**Calculated density, volume per atom and minimum direct gap of crystals that contain tantalum**

Below we give the density, volume per atom and minimum direct gap for 7 crystals that contain tantalum, as calculated with PBE in GPAW 26.7.0. We derive the mean atomic mass from each formula, independently of the calculations.

```
crystal                   density (g/cm³)  mean atomic mass (u)  volume per atom (Å³)  minimum direct gap (eV)
Ta2O5 (C2/c)                          8.4                  63.1                  12.4                    3.238
LaTaSi2O8 (I-4m2)                     5.7                  42.0                  12.2                    3.104
KTaO3 (cubic perovskite)              6.8                  53.6                  13.1                    2.755
NaTaO3 (P4/mbm)                       6.8                  50.4                  12.3                    2.613
K2TaNbO6 (R3m)                        5.6                  44.8                  13.2                    2.306
TaSbO4 (Cmmm)                         7.3                  61.1                  13.9                    1.026
TaNbAl2Fe4 (R-3m)                     8.8                  68.9                  13.0                    0.323
```

A higher density mostly goes with a higher mean atomic mass in this set. Compared with K2TaNbO6, LaTaSi2O8 has a higher density (5.7 g/cm³ against 5.6 g/cm³), yet a lower mean atomic mass (42.0 u against 44.8 u), contrary to the trend. The highest density belongs to TaNbAl2Fe4 (8.8 g/cm³) and the lowest density to K2TaNbO6 (5.6 g/cm³). PBE usually gives volumes slightly larger than measured, and so densities slightly too low.